# Calculated values of mean nearest-neighbour distance and surface energy for films with (001) faces

For 12 films with (001) faces, the mean nearest-neighbour distance and surface energy were calculated with PBE, using VASP, and are given in the following table.

| crystal | crystal structure | film | mean nearest-neighbour distance (Å) | surface energy (J/m²) |
|---|---|---|---|---|
| WPbO4(001) | I4_1/a | 6.1 Å | 1.93 | 0.207 |
| PdTe2(001) | Pa-3 | 13.3 Å | 2.74 | 0.232 |
| CdNiSb4(001) | P2_1/c | 13.3 Å | 2.67 | 0.235 |
| MoSBr(001) | F-43m | 5.0 Å | 2.46 | 0.269 |
| BaS(001) | rock salt | 9.6 Å | 3.16 | 0.313 |
| SrS(001) | rock salt | 12.1 Å | 2.99 | 0.384 |
| Mg2Cd(001) | Cmcm | 5.0 Å | 3.08 | 0.550 |
| Ag3Sn(001) | Pmmn | 5.3 Å | 2.91 | 0.553 |
| SiO2(001) | rutile | 5.4 Å | 1.68 | 0.702 |
| YTaO4(001) | P2_1/c | 11.3 Å | 1.98 | 0.976 |
| CoGe(001) | P2_13 | 7.0 Å | 2.36 | 1.270 |
| AlN(001) | rock salt | 10.1 Å | 2.02 | 1.326 |

For the crystals in the table, the surface energy does not follow the mean nearest-neighbour distance in any evident way. The largest mean nearest-neighbour distance in the table belongs to BaS(001), with 3.16 Å, and the smallest to SiO2(001), with 1.68 Å.